### Maximum atomic spin moment and substitution energy of sulfur-doped crystals

This table covers 8 sulfur-doped crystals. For each, it gives the maximum atomic spin moment and substitution energy, calculated with PBE in VASP 6.6.1.

\begin{tabular}{lrrrr}
\hline
crystal & crystal structure & defect & max. spin moment of an atom (μB) & substitution energy (eV) \\
\hline
BaSiN2 & Cmce & S-doped, cell of 32 atoms & 0.1 & 2.28 \\
LiBr & I4/mmm & S-doped, +2\% biaxial strain in the (001) plane, cell of 32 atoms & 0.4 & 2.75 \\
Li4BrCl3 & Cmmm & S-doped, cell of 32 atoms & 0.4 & 3.12 \\
Mn3O4 & I4\_1/amd & S-doped, cell of 28 atoms & 4.4 & 2.62 \\
Ca3PbF8 & Cmmm & S-doped, cell of 24 atoms & 0.4 & 6.18 \\
Sc2H3F3 & R32 & S-doped, cell of 32 atoms & 0.2 & 4.86 \\
NaLiCl2O8 & Amm2 & S-doped, cell of 24 atoms & 0.2 & -4.98 \\
CrN & I4/mmm & S-doped, cell of 32 atoms & 2.4 & 2.07 \\
\hline
\end{tabular}

Here, knowing the substitution energy says little about the maximum atomic spin moment. The mean substitution energy is 0.30 eV among the 3 crystals that contain lithium and 3.60 eV among the remaining ones. The substitution energy is highest for S-doped Ca3PbF8, at 6.18 eV, and lowest for S-doped NaLiCl2O8, at -4.98 eV.

All defects are neutral. Their energies refer to atoms exchanged with the pure elements.